Calculated band gap and mean nearest-neighbour distance of films with (010) faces that contain nitrogen

For 13 films with (010) faces that contain nitrogen, the table gives the band gap and mean nearest-neighbour distance as PBEsol calculations in VASP yield them.

<table>
<tr><th>crystal</th><th>crystal structure</th><th>film</th><th>band gap (eV)</th><th>mean nearest-neighbour distance (Å)</th></tr>
<tr><td>Zr3Hf2N5(010)</td><td>Immm</td><td>4.5 Å</td><td>0.00</td><td>2.201</td></tr>
<tr><td>AlGa2N3(010)</td><td>Imm2</td><td>18.9 Å</td><td>2.15</td><td>1.896</td></tr>
<tr><td>ZrSiN2F2(010)</td><td>–</td><td>7 Å, F at the surface</td><td>2.70</td><td>1.744</td></tr>
<tr><td>Ta2WCN2(010)</td><td>Amm2</td><td>4.4 Å</td><td>0.00</td><td>2.096</td></tr>
<tr><td>ZrTi2N3(010)</td><td>Immm</td><td>6.5 Å</td><td>0.00</td><td>2.088</td></tr>
<tr><td>Al2GaN3(010)</td><td>Imm2</td><td>4.7 Å</td><td>1.51</td><td>1.834</td></tr>
<tr><td>HfNb2CN2(010)</td><td>Imm2</td><td>6.6 Å</td><td>0.00</td><td>2.134</td></tr>
<tr><td>ScAl3N4(010)</td><td>Cm</td><td>6.4 Å</td><td>2.55</td><td>1.854</td></tr>
<tr><td>SiGeN2O(010)</td><td>Cm</td><td>8.9 Å</td><td>1.96</td><td>1.691</td></tr>
<tr><td>ScAlN2(010)</td><td>Pmmn</td><td>4.4 Å</td><td>1.42</td><td>2.062</td></tr>
<tr><td>Sc3AlN4(010)</td><td>C2/m</td><td>4.6 Å</td><td>0.34</td><td>2.014</td></tr>
<tr><td>GeSn2N4(010)</td><td>P2_1/m</td><td>5.0 Å</td><td>0.00</td><td>1.901</td></tr>
<tr><td>YScInN3(010)</td><td>Imm2</td><td>9.4 Å</td><td>1.18</td><td>2.258</td></tr>
</table>

- The mean nearest-neighbour distance ranges from 1.691 Å for SiGeN2O(010) to 2.258 Å for YScInN3(010).
- The band gap and the mean nearest-neighbour distance mostly move in opposite directions in this table.
- YScInN3(010) and ZrTi2N3(010) run against this trend: YScInN3(010) has the larger band gap (1.18 eV against 0.00 eV), yet its mean nearest-neighbour distance is larger, 2.258 Å against 2.088 Å.
- Another pair runs against the tendency. Although AlGa2N3(010) shows the larger band gap (2.15 eV, compared with 1.51 eV for Al2GaN3(010)), its mean nearest-neighbour distance of 1.896 Å is larger than that of Al2GaN3(010) (1.834 Å).